You'll find 10 crystals that contain potassium listed below together with their electronic permittivity, birefringence, minimum direct gap and static permittivity, each calculated with PBE using VASP.

| crystal | electronic relative permittivity | birefringence, extraordinary less ordinary index | minimum direct gap (eV) | static relative permittivity |
|---|---|---|---|---|
| KScPBr (R3m) | 6.0 | -0.58 | 2.16 | 14 |
| K8SeO3 (Pm-3m) | 3.3 | 0.00 | 1.40 | 12 |
| K2ZrAlBO6 (R3m) | 3.2 | -0.14 | 3.46 | 12 |
| KI (rock salt) | 2.8 | 0.00 | 3.85 | 6 |
| KBr (rock salt) | 2.5 | 0.00 | 4.31 | 6 |
| KNaCl2 (R-3m) | 2.4 | 0.00 | 4.96 | 6 |
| K2PtF6 (P-3m1) | 2.3 | -0.04 | 2.49 | 8 |
| K2CO3 (P6_3/mmc) | 2.3 | -0.14 | 3.30 | 9 |
| KMgF3 (cubic perovskite) | 2.1 | 0.00 | 7.29 | 7 |
| KF (rock salt) | 2.0 | 0.00 | 5.94 | 6 |

The minimum direct gap ranges from 1.40 eV for K8SeO3 up to 7.29 eV for KMgF3. There is a general tendency for the static permittivity to be lower where the minimum direct gap is larger. KMgF3 goes against this: its minimum direct gap is larger than that of KI (7.29 eV against 3.85 eV), yet its static permittivity is higher (7 against 6). K2ZrAlBO6 is another exception: its minimum direct gap is larger than that of K2PtF6 (3.46 eV against 2.49 eV), yet its static permittivity is higher (12 against 8). Split the table into the 3 crystals that contain fluorine and the rest, and the mean minimum direct gap is 5.24 eV in the first group and 3.35 eV in the second.